# Crystals that contain platinum: volumes per atom

For 17 crystals that contain platinum, the table gives volumes per atom as calculated with PBE in SIESTA. Unlike the other columns, the mean atomic mass comes from the formula, not from the calculations.

```
crystal,mean atomic mass (u),volume per atom (Å³)
Al8Co2NiPt (P422),48.96,14.78
Al7Co4Pt (Pmmm),51.64,15.20
Al6Cu5Pt (Pmmm),56.23,13.75
CoPtRu2Si8 (P2/m),56.74,15.03
Co2NiPtSi4 (Pm),60.50,12.88
NiPtSi2 (P2_1),77.49,13.91
NiPtSi2 (P4mm),77.49,13.36
PtRuSiGe (Pm),99.22,15.29
PdPt3Si4 (I4mm),100.50,14.85
Pt4Si3Ge (R3m),117.15,15.67
Ag4Pt (R-3m),125.31,17.11
LaPt2SiGe (Pmm2),125.96,19.40
Pt2SiSn (Pmc2_1),134.24,18.33
PdPt3BiSb7 (R3),146.08,24.23
AgPt (Pmmn),151.48,16.60
Ag2Au2Pt (P2/c),160.95,17.24
PtBiSb (R3),175.27,25.49
```

The volume per atom is largest for PtBiSb (25.49 Å³) and smallest for Co2NiPtSi4 (12.88 Å³). The volume per atom and the mean atomic mass tend to rise together: a crystal whose volume per atom is larger usually has a higher mean atomic mass. Against the trend, the mean atomic mass of Al7Co4Pt (51.64 u) is lower than that of NiPtSi2 (P4mm) (77.49 u), even though the volume per atom of Al7Co4Pt is larger, 15.20 Å³ against 13.36 Å³. For the 4 crystals that contain nickel, the mean volume per atom comes to 13.73 Å³. The other crystals give a mean of 17.55 Å³. A clear contrast appears between Al8Co2NiPt and PdPt3Si4: nearly equal in volume per atom (14.78 Å³, 14.85 Å³), they differ in mean atomic mass (48.96 u, 100.50 u).